**Calculated density and band gap of crystals of space group Cm**

For each of 8 crystals of space group Cm, the table gives the density and band gap as calculated with r2SCAN in VASP 6.6.1.

```
crystal   density (g/cm³)  band gap (eV)
In4Ni5Sn             8.74            0.0
In6PN5               6.40            0.0
Zn3SnO4              5.93            1.3
Ga2B3N5              5.11            3.5
Cs4Te5Se             4.46            0.7
B3AsPN               4.05            0.3
GaAl3N4              4.03            4.1
B6P5N                3.05            1.4
```

Crystals with a larger band gap tend to have a lower density. The tendency does not hold for Zn3SnO4 and B3AsPN. Here the crystal with the larger band gap, Zn3SnO4 (1.3 eV against 0.3 eV), has the higher density (5.93 g/cm³ against 4.05 g/cm³). The highest density in the table belongs to In4Ni5Sn, at 8.74 g/cm³, and the lowest to B6P5N, at 3.05 g/cm³. For the 5 crystals that contain nitrogen, the density averages 4.53 g/cm³. The remaining entries average 6.38 g/cm³.